Below are 10 crystals of three elements, each with its band gap and effective electron mass as calculated with rev-vdW-DF2 in CP2K 2026.2. A relaxation with r2SCAN precedes these calculations and supplies the crystal structures.

```
crystal    structure  band gap (eV)  electron mass (mₑ)
Ga7As6P          R3m          0.441                0.03
GaInS3          C2/m          0.550                0.12
Sc2GaN3        P-3m1          0.784                0.40
Si5GeN8           Pm          4.064                0.46
ScAgF4          R-3m          2.394                0.63
Li5Cl2F3        R-3m          4.612                0.70
BaSnS2        P2_1/c          1.702                0.73
Na2Hf3Cl8        R3m          0.296                0.74
Zr3Si3N8          R3          2.417                0.99
Sc2H2C         I-4m2          0.832                2.11
```

Across these crystals, knowing the band gap tells little about the effective electron mass. Li5Cl2F3 has the largest band gap in the table, at 4.612 eV, and Na2Hf3Cl8 the smallest, at 0.296 eV.